For 12 crystals that contain strontium, the mean nearest-neighbour distance, band gap and formation energy given below were computed with VASP at the PBEsol level. Values of the mean atomic mass follow from the formula of each crystal and are not calculation results.

| crystal | mean nearest-neighbour distance (Å) | band gap (eV) | mean atomic mass (u) | formation energy (eV/atom) |
|---|---|---|---|---|
| BaSrZrHfO6 (P4_2/mmc) | 2.2358 | 3.4 | 59 | -3.43 |
| Sr2ZrNbO6 (P4/m) | 2.1458 | 0.0 | 46 | -3.16 |
| Sr3TiNb2O9 (P-3m1) | 2.1452 | 0.0 | 43 | -3.09 |
| Sr2MnWO6 (Fm-3m) | 2.1126 | 0.0 | 51 | -2.53 |
| Sr5CdO6 (Pmmm) | 2.4993 | 2.2 | 54 | -2.53 |
| SrAl2SnO6 (P4/mmm) | 1.9950 | 0.0 | 36 | -2.40 |
| Sr2RuSnO6 (I4/m) | 2.1077 | 0.0 | 49 | -2.07 |
| BaSrZr2S6 (P-6m2) | 2.7019 | 0.0 | 60 | -1.75 |
| SrNiO2 (Pnma) | 2.1061 | 0.0 | 45 | -1.73 |
| Sr4Sb2O (I4/mmm) | 2.8284 | 0.9 | 87 | -1.62 |
| Sr2AuN (Cmcm) | 2.6617 | 0.0 | 97 | -0.66 |
| SrIn2 (P6_3/mmc) | 3.0890 | 0.0 | 106 | -0.51 |

The mean atomic mass generally follows the mean nearest-neighbour distance, being higher in crystals whose mean nearest-neighbour distance is larger. A counterexample is given by Sr2ZrNbO6 and Sr2MnWO6. With a mean nearest-neighbour distance of 2.1458 Å, Sr2ZrNbO6 exceeds Sr2MnWO6 (2.1126 Å) in this respect, but its mean atomic mass, 46 u, is lower than the 51 u found for Sr2MnWO6.